Using PBEsol in VASP 6.6.1, I worked out the volume per atom and density for 8 crystals of space group I4/mmm, and these calculated values make up the table below. The mean atomic mass is fixed by the formula, so it is not one of the calculated results.

```
crystal   volume per atom (Å³)  density (g/cm³)  mean atomic mass (u)
Ir                       14.10             22.6                   192
Ta4N3                    11.61             15.6                   109
Nb                       17.81              8.7                    93
BaPd2As2                 20.78              8.0                   100
SrPd2As2                 19.43              7.7                    90
CaPd2As2                 18.58              7.2                    81
SrNi2As2                 17.19              6.9                    71
Y                        30.88              4.8                    89
```

- Looking at the density, the two ends of the range are Ir at 22.6 g/cm³ and Y at 4.8 g/cm³.
- Crystals whose density is higher mostly turn out to have a higher mean atomic mass as well.
- One exception concerns Nb and BaPd2As2. The density is higher for Nb (8.7 g/cm³) than for BaPd2As2 (8.0 g/cm³), while the mean atomic mass of Nb, at 93 u, is lower than that of BaPd2As2, at 100 u.
- It may seem surprising that BaPd2As2 is less dense than Nb when its atoms are heavier. The explanation is that they take up more room, 20.78 Å³ per atom compared with 17.81 Å³, and since density is mean atomic mass over volume per atom, this is enough to give BaPd2As2 the lower density.